Change in volume per atom and density of states near the Fermi level of point defects in crystals that contain titanium: calculated values

For 10 point defects in crystals that contain titanium, the change in volume per atom and density of states near the Fermi level given here were obtained from calculations with PBEsol, performed in VASP 6.6.1.

```
crystal      crystal structure                                             defect  change in volume (%)  DOS within 0.4 eV of the Fermi level (states/eV per atom)
HfTi3N2                   Amm2                         As-doped, cell of 24 atoms                  6.24                                                      0.516
Ti3CN2                   P-3m1                                           16.7% Hf                  4.01                                                      0.351
Ti3Ir                    Pm-3n                                           8.33% Hf                  1.97                                                      1.256
Ti2NbN3                   Immm       25% W, −2% biaxial strain in the (010) plane                  1.77                                                      0.381
TiZn3               Cu3Au type                                           12.5% Zr                  1.60                                                      0.704
Ti3Mo3Si2C4               P3m1                                           11.1% Hf                  1.17                                                      0.467
Ti3TaSi3Ge                Pmm2  8.33% Zr, −1.2% biaxial strain in the (001) plane                  0.72                                                      0.576
Ti2SnC                P6_3/mmc    25% B, +1.6% biaxial strain in the (0001) plane                  0.62                                                      0.449
TiMoN2                   P-3m1                          O-doped, cell of 36 atoms                  0.04                                                      0.311
TiCo2              cubic Laves                          V-doped, cell of 24 atoms                 -0.70                                                      1.451
```

No evident connection between the change in volume per atom and the density of states near the Fermi level can be discerned in these data. On average, the change in volume per atom is 3.02 % for the 4 crystals that contain nitrogen and 0.90 % for the others.